# The band gaps of crystals of space group Ibam

For 6 crystals of space group Ibam, the band gaps were calculated with GLLB-SC using GPAW 26.7.0, and the results are collected in the table below. Prior to these calculations, the crystal structures were relaxed with PBE. It should be kept in mind that the mean atomic mass follows from the formula and is therefore not an outcome of the calculations.

```
crystal   band gap (eV)  mean atomic mass (u)
Sr2SI2            5.996                 92.22
Sr2I2O            6.127                 89.01
Sr2TeCl2          5.723                 74.75
Sr2SBr2           6.120                 73.42
Sr2SCl2           6.600                 55.64
Mg7SiN6           3.517                 20.16
```

Within this table, the mean atomic mass and the band gap show no clear relation to each other. A mean band gap of 6.239 eV is found for the 3 crystals that contain sulfur, compared with 5.122 eV for the rest of the table.